### Work function, mean nearest-neighbour distance and surface energy calculated for films that contain sodium

The table summarizes the work function, mean nearest-neighbour distance and surface energy computed for 18 films that contain sodium, using the PBE method as implemented in the unnamed code.

| crystal | crystal structure | film | work function (eV) | mean nearest-neighbour distance (Å) | surface energy (J/m²) |
|---|---|---|---|---|---|
| NaCuO2(010) | C2/m | 5.5 Å | 5.50 | 1.9323 | 2.110 |
| NaLaNi2O4(010) | Amm2 | 9.1 Å | 3.01 | 1.9646 | 0.774 |
| NaFeO2(11-20) | R-3m | 4.6 Å | 3.30 | 1.9915 | 0.656 |
| Na2CoRuO4(010) | C2/m | 4.5 Å | 3.29 | 2.0306 | 0.989 |
| Na2LiRh3O6(010) | C2/m | 9.4 Å | 3.58 | 2.0774 | 1.570 |
| Na3WMo2O6(100) | C2/m | 10.1 Å | 3.13 | 2.0829 | 1.208 |
| NaCr2S4(110) | P2/m | 11.9 Å | 4.91 | 2.3817 | 0.348 |
| NaY2ScS4(010) | C2/m | 9.7 Å | 2.59 | 2.6312 | 0.927 |
| NaCu4Sb2(11-20) | R-3m | 8.6 Å | 4.15 | 2.6315 | 0.610 |
| Na2Au2GePb(010) | Cm | 4.6 Å | 3.42 | 2.7152 | 0.373 |
| Na2CdSi(110) | F-43m | 7.4 Å | 2.60 | 2.9263 | 0.394 |
| Na6ZnSn2(010) | C2/m | 8.2 Å | 3.14 | 2.9530 | 0.386 |
| Na2Au(100) | I4/mcm | 14.8 Å | 2.53 | 2.9598 | 0.348 |
| Na6BiSb(11-20) | P-6m2 | 8.1 Å | 3.53 | 3.1006 | 0.369 |
| NaHg2(10-10) | P6/mmm | 13.4 Å | 3.79 | 3.1442 | 0.370 |
| Na2CdPb(110) | F-43m | 10.6 Å | 3.04 | 3.1494 | 0.316 |
| NaTl(001) | Fd-3m | 13.4 Å | 3.00 | 3.3423 | 0.343 |
| NaBi(101) | P4/mmm | 8.5 Å | 3.57 | 3.3619 | 0.280 |

Crystals with a larger mean nearest-neighbour distance tend to show a lower surface energy. An exception is provided by Na6ZnSn2(010) and NaCr2S4(110): Na6ZnSn2(010) has the larger mean nearest-neighbour distance (2.9530 Å against 2.3817 Å), yet its surface energy is higher (0.386 J/m² against 0.348 J/m²). With 2.110 J/m², the surface energy of NaCuO2(010) is the highest in the set. The lowest surface energy, 0.280 J/m², is calculated for NaBi(101). NaCuO2(010) and NaLaNi2O4(010) have nearly the same mean nearest-neighbour distance (1.9323 Å and 1.9646 Å) but clearly different surface energies (2.110 J/m² and 0.774 J/m²).